Surface energy, density of states near the Fermi level and work function across a set of films with (110) faces that contain silver

We start from 15 films with (110) faces that contain silver. For each of them the table gives the surface energy, density of states near the Fermi level and work function, calculated at the r2SCAN level with VASP 6.6.1.

\begin{tabular}{lrrrrr}
\hline
crystal & crystal structure & film & surface energy (J/m²) & DOS within 0.2 eV of the Fermi level (states/eV per atom) & work function (eV) \\
\hline
Ag4TeSe5(110) & I4/m & 6.2 Å & 0.5 & 0.60 & 5.341 \\
Al3Cu2Ag(110) & P2/m & 7.1 Å & 0.8 & 0.25 & 4.455 \\
CdAg(110) & CsCl type & 9.4 Å & 0.8 & 0.31 & 4.337 \\
Ag5Au4(110) & I4/mmm & 18.3 Å & 0.9 & 0.25 & 4.666 \\
Ag8Au(110) & I4/mmm & 12.2 Å & 1.0 & 0.29 & 4.237 \\
YAg(110) & CsCl type & 12.7 Å & 1.1 & 0.72 & 3.349 \\
ZrAg5(110) & P4/mmm & 6.2 Å & 1.2 & 0.48 & 4.094 \\
Sc5NiAg4(110) & P4/mmm & 9.3 Å & 1.2 & 0.92 & 3.502 \\
ScAg(110) & CsCl type & 7.2 Å & 1.3 & 1.02 & 3.588 \\
TiAlAg2(110) & P4/mmm & 8.4 Å & 1.3 & 0.61 & 4.265 \\
NiCu2Ag(110) & P4mm & 5.7 Å & 1.6 & 0.65 & 4.699 \\
ZrAg(110) & P4/nmm & 7.3 Å & 1.6 & 0.86 & 4.101 \\
Ti4Al5Ag(110) & P4/mmm & 4.0 Å & 1.7 & 1.32 & 3.934 \\
Zr4AgAu(110) & P4/mmm & 4.6 Å & 1.7 & 1.26 & 3.980 \\
TiCu2AgW(110) & I4mm & 5.7 Å & 2.0 & 1.16 & 4.162 \\
\hline
\end{tabular}

Crystals with a higher surface energy mostly have a higher density of states near the Fermi level as well, although this is a tendency rather than a strict rule. The tendency does not hold for Ag5Au4(110) and Ag4TeSe5(110). The surface energy of Ag5Au4(110) is higher, 0.9 J/m² against 0.5 J/m², but its density of states near the Fermi level, 0.25 states/eV per atom, is lower than that of Ag4TeSe5(110), 0.60 states/eV per atom.

One more exception: the surface energy is higher for NiCu2Ag(110) (1.6 J/m²) than for Sc5NiAg4(110) (1.2 J/m²), but the density of states near the Fermi level of NiCu2Ag(110), 0.65 states/eV per atom, is lower than the 0.92 states/eV per atom found for Sc5NiAg4(110). Averaged over the 3 crystals that contain titanium, the density of states near the Fermi level is 1.03 states/eV per atom. For the remaining crystals the average is 0.63 states/eV per atom.